## Table: mean nearest-neighbour distance, formation energy and density of crystals that contain silicon

For 8 crystals that contain silicon, the mean nearest-neighbour distance, formation energy and density were calculated with PBEsol using VASP. The results are tabulated below. The mean atomic mass in the table was not calculated in these runs. It follows from the formula.

| crystal | structure | mean nearest-neighbour distance (Å) | formation energy (eV/atom) | density (g/cm³) | mean atomic mass (u) |
|---|---|---|---|---|---|
| SiC | R-3m | 1.751 | 0.0625 | 3.05 | 20.05 |
| Si6GeC5 | R3 | 1.937 | 0.0220 | 3.54 | 25.10 |
| CoSi | Pnma | 2.257 | -0.6240 | 6.41 | 43.51 |
| ScCuSi | P-62m | 2.544 | -0.7188 | 5.00 | 45.53 |
| Ti2GaSi | P6_3/mmc | 2.526 | -0.3369 | 4.81 | 48.39 |
| Ni2Ru2Si3Ge | Pm | 2.354 | -0.5319 | 7.64 | 59.55 |
| TaVSi2Ge2 | Cm | 2.608 | -0.3502 | 8.37 | 72.22 |
| HfSi4GeSb8 | I-4 | 2.634 | 0.2390 | 6.11 | 95.54 |

The density ranged from 3.05 g/cm³ for SiC up to 8.37 g/cm³ for TaVSi2Ge2. Crystals with a higher density mostly had a higher mean atomic mass as well. CoSi and Ti2GaSi were one exception. Although CoSi had the higher density (6.41 g/cm³, against 4.81 g/cm³ for Ti2GaSi), its mean atomic mass of 43.51 u was lower than the 48.39 u of Ti2GaSi. Although the atoms of Ti2GaSi were heavier on average, it was the less dense of the two. Its volume per atom was 16.718 Å³, compared with 11.272 Å³ for CoSi, and density is mean atomic mass divided by volume per atom. That explained it fully. For the 4 crystals that contain germanium, the mean density came to 6.42 g/cm³. For the remaining crystals it came to 4.82 g/cm³.